Calculated mean nearest-neighbour distance and density for crystals that contain hafnium

I ran PET-MAD-S 1.6 calculations in UPET 0.3.1 for 10 crystals that contain hafnium and collected their mean nearest-neighbour distance and density in the table below. Unlike the other columns, the mean atomic mass follows directly from the formula.

| crystal | mean nearest-neighbour distance (Å) | mean atomic mass (u) | density (g/cm³) |
|---|---|---|---|
| HfTiTa2N4 (Pmm2) | 2.18 | 80.54 | 12.70 |
| HfRhGe (P-62m) | 2.60 | 118.01 | 12.05 |
| HfWO4 (P2_1) | 2.03 | 71.05 | 10.86 |
| Zr4HfTa2N7 (C2/m) | 2.23 | 71.67 | 10.22 |
| Hf2Nb3SiCN3 (Imm2) | 2.23 | 71.78 | 9.46 |
| Zr5HfC3N3 (Cm) | 2.29 | 59.39 | 7.91 |
| SrHfO3 (Imma) | 2.16 | 62.82 | 7.63 |
| Zr2HfTiSi4 (Pm) | 2.55 | 65.14 | 6.43 |
| HfTi8 (Amm2) | 2.72 | 62.38 | 5.86 |
| HfTiSiGeO8 (I-4m2) | 1.77 | 37.92 | 5.81 |

HfTiTa2N4 has the highest density in the table, 12.70 g/cm³, and HfTiSiGeO8 has the lowest density, 5.81 g/cm³. On the whole, the mean atomic mass is higher where the density is higher. I note HfWO4 against Hf2Nb3SiCN3 as an exception: the density is 10.86 g/cm³ vs. 9.46 g/cm³, so the density of HfWO4 is higher, while its mean atomic mass, 71.05 u, is lower than the 71.78 u I get for Hf2Nb3SiCN3. Although the atoms of Hf2Nb3SiCN3 are heavier than those of HfWO4, Hf2Nb3SiCN3 is less dense. The reason is the volume per atom: 12.59 Å³ for Hf2Nb3SiCN3 against 10.86 Å³ for HfWO4. Density is mean atomic mass divided by that volume. Among the entries, 3 crystals contain silicon. Their mean density is 7.23 g/cm³, while the others average 9.60 g/cm³.